### Results for crystals that contain oxygen: net spin moment per atom, formation energy and volume per atom

The table below lists the net spin moment per atom, formation energy and volume per atom of 6 crystals that contain oxygen, calculated with LDA in Quantum ESPRESSO.

```json
[
  {"crystal": "CrPdSeO", "structure": "Cm", "net moment per atom (μB)": 0.00, "formation energy (eV/atom)": -0.74, "volume per atom (Å³)": 13.52},
  {"crystal": "LiNbMnO4", "structure": "Imma", "net moment per atom (μB)": 0.52, "formation energy (eV/atom)": -2.38, "volume per atom (Å³)": 10.76},
  {"crystal": "Mg4CdCuO6", "structure": "P2/m", "net moment per atom (μB)": 0.08, "formation energy (eV/atom)": -2.30, "volume per atom (Å³)": 9.75},
  {"crystal": "HfTiVO6", "structure": "P3m1", "net moment per atom (μB)": 0.11, "formation energy (eV/atom)": -3.15, "volume per atom (Å³)": 9.23},
  {"crystal": "MnCr2O4", "structure": "I4_1md", "net moment per atom (μB)": 0.00, "formation energy (eV/atom)": -1.98, "volume per atom (Å³)": 9.93},
  {"crystal": "Mg4CdNiO6", "structure": "P2/m", "net moment per atom (μB)": 0.17, "formation energy (eV/atom)": -2.31, "volume per atom (Å³)": 9.58}
]
```

The volume per atom ranges from 9.23 Å³ for HfTiVO6 to 13.52 Å³ for CrPdSeO. Crystals with a larger volume per atom tend to have a higher formation energy as well, although the relation is not strict. The trend does not hold for all pairs. The volume per atom of LiNbMnO4 is larger than that of Mg4CdCuO6 (10.76 Å³ against 9.75 Å³), but its formation energy is lower (-2.38 eV/atom against -2.30 eV/atom).